## Crystals of space group Pnma: density and volume per atom

For 8 crystals of space group Pnma, the density and volume per atom were computed at the r2SCAN level in VASP and are listed here. The column for mean atomic mass came from the formula alone, not from the calculations.

```
crystal,density (g/cm³),volume per atom (Å³),mean atomic mass (u)
PtGe,14,16,133.9
Ta2N3,13,10,80.8
HfSi,10,17,103.3
PbF2,9,16,81.7
SnSe,6,28,98.8
GeSe,5,25,75.8
Cs,2,116,132.9
Rb,1,97,85.5
```

There was a general trend in the table for the volume per atom to be smaller when the density was higher. An exception to this was found in PtGe compared with Ta2N3: 14 g/cm³ against 13 g/cm³ for the density, which is higher for PtGe, but 16 Å³ against 10 Å³ for the volume per atom, which is larger for PtGe. At the top of the range for volume per atom was Cs with 116 Å³. At the bottom was Ta2N3 with 10 Å³.